Here we summarize PBE calculations in GPAW of the change in volume per atom and distance to the site's neighbours for 17 point defects in crystals that contain tin.

```
crystal     crystal structure                      defect  change in volume (%)  mean distance to neighbours (Å)
Au5Sn                     R32  Ge-doped, cell of 24 atoms                  −1.0                             2.96
SnSe2                I4_1/amd  Bi-doped, cell of 24 atoms                   1.4                             2.90
SiGe2Sn3                 P3m1  Sb-doped, cell of 24 atoms                   3.3                             2.84
SnPb2S3                P2_1/m  Cu-doped, cell of 24 atoms                  −2.2                             2.80
SiGe4Sn                  P3m1  Sb-doped, cell of 24 atoms                   3.3                             2.72
Ge5Sn3                   P3m1                    5.56% In                  −0.2                             2.64
Si6GeSn                 P-42m  In-doped, cell of 32 atoms                   1.3                             2.58
Co3Sn2S2                 R-3m  Ge-doped, cell of 28 atoms                  −1.3                             2.58
Si3Ge10Sn3               Imm2  As-doped, cell of 32 atoms                  −0.7                             2.57
Ge3Sn                  P6_3mc                    12.5% Al                  −1.5                             2.50
SiGe2Sn                 P-4m2                      25% Ga                   1.1                             2.49
Si3Ge3SnC                  Cm  Bi-doped, cell of 32 atoms                   1.1                             2.47
Si14GeSn                P-42m  Al-doped, cell of 32 atoms                   0.8                             2.46
Cd4SiSnO8               F-43m                    12.5% In                   0.6                             2.26
Si7GeSn2                   Cm                     7.14% B                  −4.4                             2.18
HfGeSn2O8                Immm  In-doped, cell of 24 atoms                   1.4                             2.16
SiSnC2                   P3m1                     12.5% B                  −2.1                             1.86
```

The distance to the site's neighbours is largest for Ge-doped Au5Sn, with 2.96 Å, and smallest for SiSnC2 with 12.5% B, with 1.86 Å. We see no clear trend linking the distance to the site's neighbours to the change in volume per atom in this set. For Si7GeSn2 with 7.14% B and In-doped HfGeSn2O8, the distance to the site's neighbours hardly differs (2.18 Å against 2.16 Å), whereas the change in volume per atom does (−4.4 % against 1.4 %).